For 8 bismuth-doped crystals that contain sulfur, the table gives the distance to the site's neighbours and density of states near the Fermi level that PBEsol calculations in the unnamed code yield.

```
crystal,crystal structure,defect,mean distance to neighbours (Å),DOS within 0.4 eV of the Fermi level (states/eV per atom)
VS2,–,"Bi-doped, sheet, cell of 36 atoms",2.601,0.559
Sn4TeSe2S5,Cm,"Bi-doped, cell of 24 atoms",2.933,0.230
CoS,NiAs type,"Bi-doped, cell of 36 atoms",2.627,0.873
Cu2GeS3,Imm2,"Bi-doped, cell of 30 atoms",2.654,0.279
MgCu3Se2S2,P3m1,"Bi-doped, cell of 32 atoms",2.635,0.559
HfNbTe2SeS,–,"Bi-doped, sheet, cell of 36 atoms",3.128,0.477
CoNi2S4,spinel,"Bi-doped, cell of 28 atoms",2.557,0.590
NbW2S6,–,"Bi-doped, sheet, cell of 45 atoms",2.953,0.335
```

The smallest distance to the site's neighbours belongs to Bi-doped CoNi2S4 (2.557 Å), the largest distance to the site's neighbours to Bi-doped HfNbTe2SeS (3.128 Å). The density of states near the Fermi level and the distance to the site's neighbours tend to move in opposite directions: a higher density of states near the Fermi level usually comes with a smaller distance to the site's neighbours. The tendency does not hold for Bi-doped HfNbTe2SeS and Bi-doped Sn4TeSe2S5. Although Bi-doped HfNbTe2SeS has a higher density of states near the Fermi level (0.477 states/eV per atom against 0.230 states/eV per atom), its distance to the site's neighbours is larger than that of Bi-doped Sn4TeSe2S5 (3.128 Å against 2.933 Å). Splitting the table, we find a mean distance to the site's neighbours of 2.899 Å for the 3 crystals that contain selenium and of 2.678 Å for all others.